The table covers 14 crystals of space group I-4m2. Each row gives the volume per atom and elastic constant C13 as calculated with PET-MAD-S 1.6 in UPET 0.3.1.

```
crystal,volume per atom (Å³),C13 (GPa)
AlIn4As3P2,26.2,49.83
MgHg4S5,25.4,50.22
Al3AsP2,21.3,54.85
Al5In2As7,24.4,48.58
AlIn2Sb2P,29.9,40.94
MgCd4Te3Se2,32.0,36.16
MgHg4Se5,29.1,41.82
ZnCd2Se3,26.7,44.25
TiBN2Cl,12.1,91.54
AlGa2As2N,18.5,65.14
Ga5Sb4As,27.6,37.03
Mg3Te2Se,31.1,33.17
TaWO4,11.4,38.52
MgHg4Te3Se2,32.4,36.76
```

There is a tendency for the volume per atom to be smaller where the elastic constant C13 is higher. An exception to this is AlIn4As3P2 compared with TaWO4. Its elastic constant C13 is higher (49.83 GPa against 38.52 GPa), and still its volume per atom (26.2 Å³) is larger than that of TaWO4 (11.4 Å³).